# Calculated values: change in volume per atom and maximum gap near the Fermi level of point defects in crystals that contain cadmium

For 15 point defects in crystals that contain cadmium, the table gives the change in volume per atom and maximum gap near the Fermi level as calculated with PBEsol in GPAW.

| crystal | crystal structure | defect | change in volume (%) | max. gap near the Fermi level (eV) |
|---|---|---|---|---|
| CdCu2SnTe4 | I-42m | 25% S | -8.044 | 0.24 |
| CdAs2 | I4_122 | Cu-doped, cell of 24 atoms | -3.055 | 0.30 |
| CdSe | wurtzite | 5.56% Be | -2.670 | 0.64 |
| CdTe | wurtzite | 25% Mn, +1.6% biaxial strain in the (0001) plane | -2.087 | 0.35 |
| CdS | wurtzite | Zn-doped, cell of 36 atoms | -1.332 | 1.11 |
| CdZnS2 | P3m1 | Ag-doped, cell of 36 atoms | -0.784 | 1.15 |
| Cd4SeS3 | P-43m | Ag-doped, cell of 32 atoms | -0.732 | 0.70 |
| Ga2CdSe4 | I-4 | Ag-doped, cell of 35 atoms | -0.564 | 1.23 |
| Cd3Te2Se | Imm2 | 10% Sb | -0.314 | 0.37 |
| Cd3SeS2 | Cmc2_1 | 5.56% Al | -0.259 | 0.90 |
| ZnCdSi2P4 | I-4 | Hg-doped, cell of 40 atoms | 0.025 | 1.39 |
| ZnCdTe2 | R3m | 25% Al | 0.037 | 0.72 |
| ZnCd3Se4 | P-43m | Li-doped, cell of 32 atoms | 0.087 | 0.81 |
| Ga2CdS4 | I-4 | 25% Si | 0.746 | 1.71 |
| Al2CdS4 | I-4 | 10% Si | 1.320 | 2.63 |

As a tendency, a larger change in volume per atom is found together with a larger maximum gap near the Fermi level. One exception is Zn-doped CdS, whose maximum gap near the Fermi level (1.11 eV) is larger than that of Cd3Te2Se with 10% Sb (0.37 eV) while its change in volume per atom (-1.332 %) is smaller than that of Cd3Te2Se with 10% Sb (-0.314 %). Ag-doped CdZnS2 and ZnCdTe2 with 25% Al also run counter to the trend, with maximum gap near the Fermi level values of 1.15 eV and 0.72 eV but change in volume per atom values of -0.784 % and 0.037 %, respectively, i.e., a larger maximum gap near the Fermi level but a smaller change in volume per atom for Ag-doped CdZnS2. Among these crystals, Al2CdS4 with 10% Si has the largest change in volume per atom, at 1.320 %, and CdCu2SnTe4 with 25% S the smallest change in volume per atom, at -8.044 %.